The following table holds calculated band gaps for 6 crystals of space group C2/m that contain bismuth. The calculations used LDA and were run in GPAW 26.7.0. All structures used here had first been relaxed with r2SCAN+D3(BJ). The mean atomic mass is not a result of the calculations but follows directly from the formula.

```
crystal	mean atomic mass (u)	band gap (eV)
BiBr3	112.17	2.54
BiS2	91.03	0.90
Bi2S3	102.83	0.59
Bi6Te7Se2	153.67	0.37
BiCl	122.22	0.32
PdBi2	174.79	0.00
```

On the whole, a higher mean atomic mass goes with a smaller band gap. BiBr3 and BiS2 depart from this pattern. The mean atomic mass is higher for BiBr3 (112.17 u) than for BiS2 (91.03 u), yet the band gap of BiBr3, at 2.54 eV, is larger than the 0.90 eV found for BiS2. Of the crystals in the table, BiBr3 has the largest band gap, 2.54 eV, and PdBi2 the smallest band gap, 0.00 eV.